## Computed values for crystals of space group Imm2: band gaps

I calculated the band gaps of 12 crystals of space group Imm2 with LDA, using CP2K 2026.2, and put the results in the table below. I took the crystal structures from an earlier relaxation with PBE and did not relax them again. I didn't compute the mean atomic mass. It is simply worked out from the formula.

| crystal | mean atomic mass (u) | band gap (eV) |
|---|---|---|
| Si4Ge4SnC | 53 | 0.000 |
| Al2In3Sb3As2 | 91 | 0.000 |
| MnGe3Se2S2 | 62 | 0.000 |
| TiMo3CN | 60 | 0.000 |
| Ga3In2As3N2 | 69 | 0.000 |
| Zn3Cd2TeSe4 | 86 | 0.242 |
| YScAlN3 | 34 | 0.444 |
| B5P3N2 | 17 | 0.615 |
| Sc3AlInN5 | 35 | 0.960 |
| Al3SbAs2 | 59 | 1.130 |
| Sc2AlIn2N5 | 42 | 1.317 |
| ScAlGaN3 | 31 | 1.540 |

Taking only the 4 crystals that contain scandium, the average band gap is 1.065 eV. The remaining crystals average 0.248 eV. As a rough trend, the entries with a higher mean atomic mass have a smaller band gap. It doesn't hold for every pair. For Zn3Cd2TeSe4 I get a mean atomic mass of 86 u and a band gap of 0.242 eV, for Si4Ge4SnC a mean atomic mass of 53 u and a band gap of 0.000 eV, so Zn3Cd2TeSe4 has the higher mean atomic mass but its band gap is larger.